This table lists 10 point defects in crystals that contain oxygen with their outward shift of the neighbours and maximum gap near the Fermi level. All values were calculated with PBE in VASP.

```
crystal     crystal structure                                                               defect  mean outward shift of neighbours (Å)  max. gap near the Fermi level (eV)
Cs3ScV2O8               P-3m1                          Cs vacancy (12-fold site), cell of 27 atoms                                  0.12                                 3.1
Zn2SiO4                 I-42d                                         Si vacancy, cell of 27 atoms                                  0.21                                 1.9
Si3Ge2O10                Imm2                           Si vacancy (site 1 of 2), cell of 29 atoms                                 -0.31                                 3.1
LaYNb2O8                   C2                    La-on-Nb antisite (site 2 of 2), cell of 24 atoms                                  0.42                                 2.7
Sr2HfTiO6                I4/m                                  Hf-on-Ti antisite, cell of 40 atoms                                  0.07                                 2.8
HfSnO4                   Cmmm                  O vacancy (next to 2 Hf and 1 Sn), cell of 23 atoms                                 -0.12                                 2.1
CsBe2BO3F2                R32                                          B vacancy, cell of 35 atoms                                  0.13                                 4.6
TiSiO4                   Cmmm  Si vacancy, −2% biaxial strain in the (001) plane, cell of 23 atoms                                  0.23                                 1.4
ScFeO3                    R3c                                         Fe vacancy, cell of 39 atoms                                  0.20                                 0.5
Zn2CdO3                  P3m1                  O vacancy (next to 3 Cd and 1 Zn), cell of 23 atoms                                 -0.14                                 0.9
```

At the top end of the outward shift of the neighbours range stands the La-on-Nb antisite in LaYNb2O8 with 0.42 Å. The bottom end is the Si vacancy in Si3Ge2O10 with -0.31 Å. Knowing the outward shift of the neighbours of a crystal here says little about its maximum gap near the Fermi level.